For each of 9 crystals that contain nitrogen, the table gives the elastic constant C12 and longitudinal speed of sound as calculated with SevenNet-0+D3(BJ) in SevenNet.

| crystal | structure | C12 (GPa) | longitudinal speed of sound (km/s) |
|---|---|---|---|
| YScGaN3 | P3m1 | 167.2 | 7.3 |
| YScN2 | P4/mmm | 136.2 | 8.0 |
| SrZnNF | P4/nmm | 37.9 | 4.5 |
| HfSi5N8 | F-43m | 274.8 | 9.1 |
| Ti5SiN8 | F-43m | 194.2 | 9.1 |
| ScGa6InN8 | R-3m | 145.9 | 6.7 |
| AlGa3In2N6 | P3m1 | 125.0 | 6.7 |
| Hf5SiN8 | F-43m | 159.3 | 5.9 |
| Zr2N2O | I4/mmm | 110.2 | 6.3 |

The 3 crystals that contain silicon have a mean longitudinal speed of sound of 8.0 km/s, the remaining ones 6.6 km/s. The table shows a broad positive relation between longitudinal speed of sound and elastic constant C12: a higher longitudinal speed of sound usually accompanies a higher elastic constant C12. An exception is AlGa3In2N6: its longitudinal speed of sound is higher than that of Hf5SiN8 (6.7 km/s against 5.9 km/s), yet its elastic constant C12 is lower (125.0 GPa against 159.3 GPa).